Sheets that contain selenium compared by in-plane Young's modulus, mean nearest-neighbour distance and electron affinity

Here 16 sheets that contain selenium are set side by side by their in-plane Young's modulus, mean nearest-neighbour distance and electron affinity. Every value was computed with PBEsol using GPAW.

\begin{tabular}{lrrr}
\hline
crystal & in-plane Young's modulus (N/m) & mean nearest-neighbour distance (Å) & electron affinity (eV) \\
\hline
Cs2Se & 8 & 3.47 & 0.96 \\
Pb2SeS & 45 & 2.73 & 3.15 \\
SnPbSeS & 52 & 2.65 & 3.17 \\
WSe2 & 126 & 2.52 & 3.47 \\
W2SeS3 & 142 & 2.42 & 3.68 \\
Ga2SeS & 76 & 2.41 & 3.84 \\
Al2SeS & 76 & 2.38 & 4.10 \\
PbPSe3 & 16 & 2.38 & 4.12 \\
SbAsTe2Se & 59 & 2.83 & 4.18 \\
ZnGa2Se4 & 99 & 2.42 & 4.32 \\
PtSeS & 73 & 2.43 & 4.50 \\
PtSnSe4 & 67 & 2.54 & 4.66 \\
ZrPtSe4 & 49 & 2.56 & 4.93 \\
CdBi2Se4 & 82 & 2.82 & 5.02 \\
Hf3Se2S4 & 77 & 2.56 & 5.16 \\
Zr2HfSe6 & 66 & 2.66 & 5.16 \\
\hline
\end{tabular}

With an electron affinity of 4.10 eV for Al2SeS and 4.12 eV for PbPSe3, the two crystals are nearly matched, but their in-plane Young's modulus is not, at 76 N/m and 16 N/m. The electron affinity and the in-plane Young's modulus show no clear connection in this table.